**Calculated maximum shift of a host atom and outward shift of the neighbours of silicon vacancies**

Each of the 12 silicon vacancies below is given with its maximum shift of a host atom and outward shift of the neighbours. These were calculated with PBEsol in VASP.

```
crystal     crystal structure                                                                               defect  max. shift of a host atom (Å)  mean outward shift of neighbours (Å)
MgZnSiO4                 Imma                                                         Si vacancy, cell of 27 atoms                           0.36                                  0.34
HfSi5N8                   I-4                                           Si vacancy (site 1 of 2), cell of 27 atoms                           0.88                                 -0.12
IrSi                    P2_13                                                         Si vacancy, cell of 31 atoms                           0.13                                 -0.01
Si                       Ia-3                                                         Si vacancy, cell of 31 atoms                           1.13                                 -0.41
SiC                    Cmc2_1  Si vacancy (site 1 of 2), +2% biaxial strain in the (11-20) plane, cell of 31 atoms                           0.37                                  0.31
HfTi7Si8                 Fmmm                                           Si vacancy (site 2 of 2), cell of 31 atoms                           0.09                                 -0.02
LaRu2Si2               I4/mmm                                                         Si vacancy, cell of 24 atoms                           0.08                                 -0.06
Li4Mg2SiSn               Cmm2                                                         Si vacancy, cell of 31 atoms                           0.20                                  0.03
Ru4SiPb3                   R3                                                         Si vacancy, cell of 31 atoms                           0.31                                  0.04
Si2GeN4                    Cc                                           Si vacancy (site 1 of 2), cell of 27 atoms                           0.26                                  0.17
Si10GeSn                   Cm                                          Si vacancy (site 2 of 10), cell of 35 atoms                           1.81                                 -0.41
CoNiSi4                  R-3m                                          Si vacancy (10-fold site), cell of 23 atoms                           0.02                                  0.00
```

At 1.81 Å, the maximum shift of a host atom of the Si vacancy in Si10GeSn is the largest here. The maximum shift of a host atom of the Si vacancy in CoNiSi4, 0.02 Å, is the smallest. In this table, the outward shift of the neighbours does not clearly track the maximum shift of a host atom.